**Results for crystals of space group P6/mmm that contain zinc: lattice parameter a and density**

The table below gives the lattice parameter a and density of 6 crystals of space group P6/mmm that contain zinc, all calculated with WC in SIESTA 5.4.2.

| crystal | a (Å) | density (g/cm³) |
|---|---|---|
| LaZn3C2 | 5.3255 | 7.400 |
| CaZn5 | 5.2726 | 6.084 |
| YZn5 | 5.1916 | 7.153 |
| YZn3C2 | 5.1509 | 6.739 |
| ScZn3C2 | 5.0814 | 6.070 |
| Li2Zn | 4.4394 | 3.032 |

The table suggests that the lattice parameter a tends to be larger in crystals whose density is higher, at least as a rule. YZn5 goes against this: its density is higher than that of CaZn5 (7.153 g/cm³ against 6.084 g/cm³), yet its lattice parameter a is smaller (5.1916 Å against 5.2726 Å). Going down the group in the series ScZn3C2 5.0814 Å, YZn3C2 5.1509 Å, LaZn3C2 5.3255 Å, the lattice parameter a rises at every step.